Crystals that contain germanium: density and volume per atom

This table covers 10 crystals that contain germanium. Their density and volume per atom were calculated in LAMMPS at the rigid-ion Morse level. Unlike the other columns, the mean atomic mass follows directly from the formula.

| crystal | density (g/cm³) | mean atomic mass (u) | volume per atom (Å³) |
|---|---|---|---|
| Ca2GeO4 (P-3m1) | 3.626 | 31 | 14.183 |
| Zr2SiGeO8 (Cm) | 4.441 | 34 | 12.812 |
| GeSnO4 (Pnc2) | 6.649 | 43 | 10.628 |
| Mg2GeSnO6 (C2/m) | 5.458 | 34 | 10.222 |
| Zr2GeSnO8 (Cmm2) | 5.936 | 42 | 11.698 |
| Zr3GeO8 (P-43m) | 5.992 | 40 | 10.953 |
| SiGeO4 (Immm) | 5.131 | 27 | 8.885 |
| Sr2TiGeO6 (Fm-3m) | 5.591 | 39 | 11.635 |
| TiGeO4 (Imm2) | 3.257 | 31 | 15.676 |
| GeO2 (P6_222) | 3.389 | 35 | 17.091 |

Of all entries, GeO2 has the largest volume per atom, at 17.091 Å³, and SiGeO4 the smallest, at 8.885 Å³. On the whole, entries whose volume per atom is larger show a lower density. Zr2GeSnO8 runs against this trend: its volume per atom is larger than that of SiGeO4 (11.698 Å³ against 8.885 Å³), yet its density, at 5.936 g/cm³, is higher than the 5.131 g/cm³ of SiGeO4. The mean atomic mass of Zr2GeSnO8, 42 u, exceeds that of SiGeO4, 27 u. This is why Zr2GeSnO8 is the denser crystal, even with a larger volume per atom. Likewise, the density of Zr3GeO8 is higher than that of Mg2GeSnO6 (5.992 g/cm³ against 5.458 g/cm³), even though Zr3GeO8 has the larger volume per atom, 10.953 Å³ compared with 10.222 Å³. Heavier atoms explain why Zr3GeO8 is denser than Mg2GeSnO6 despite its larger volume per atom. The mean atomic mass is 40 u for Zr3GeO8 and 34 u for Mg2GeSnO6.